Results for single layers that contain phosphorus: calculated minimum direct gap and mean nearest-neighbour distance

This table reports calculated minimum direct gap and mean nearest-neighbour distance for 6 single layers that contain phosphorus. All values come from r2SCAN calculations performed in GPAW 26.7.0.

```
crystal	minimum direct gap (eV)	mean nearest-neighbour distance (Å)
AlP	3.03	2.2630
GaP	2.67	2.2573
Zn2PI	1.63	2.4012
Ga3P2N	1.54	2.0013
BP	1.09	1.8509
Zn2PBr	0.74	2.3549
```

No consistent tendency in the mean nearest-neighbour distance can be read from the minimum direct gap for this set of crystals. The largest minimum direct gap in the table belongs to AlP, with 3.03 eV. At the other end of the range lies Zn2PBr, with 0.74 eV.